**Volume per atom, maximum zone-centre phonon frequency without LO shift and minimum optical phonon frequency for a set of crystals of space group Imm2**

The table lists the volume per atom, maximum zone-centre phonon frequency without LO shift and minimum optical phonon frequency of 7 crystals of space group Imm2, calculated with RPBE in SIESTA 5.4.2.

```
crystal   volume per atom (Å³)  max. phonon at Γ, no LO shift (cm⁻¹)  min. optical phonon at Γ (cm⁻¹)
PdPtBr8                   30.1                                   221                               14
PdPtCl8                   25.1                                   336                               24
In3As2P                   29.9                                   287                               55
Ga3Sb2As                  29.4                                   235                               58
In3AsP2                   28.7                                   302                               58
Al3Sb2As                  28.7                                   331                               69
Al3As2P                   23.3                                   409                              100
```

There is a tendency for the volume per atom to be smaller in crystals whose maximum zone-centre phonon frequency without LO shift is higher. One exception is In3As2P. Its maximum zone-centre phonon frequency without LO shift is higher than that of Ga3Sb2As (287 cm⁻¹ against 235 cm⁻¹), but its volume per atom, 29.9 Å³, is larger than that of Ga3Sb2As, 29.4 Å³. PdPtBr8 has the largest volume per atom (30.1 Å³) and Al3As2P the smallest (23.3 Å³). It is known that RPBE slightly overestimates volumes compared with measurements. The densities are therefore slightly too low.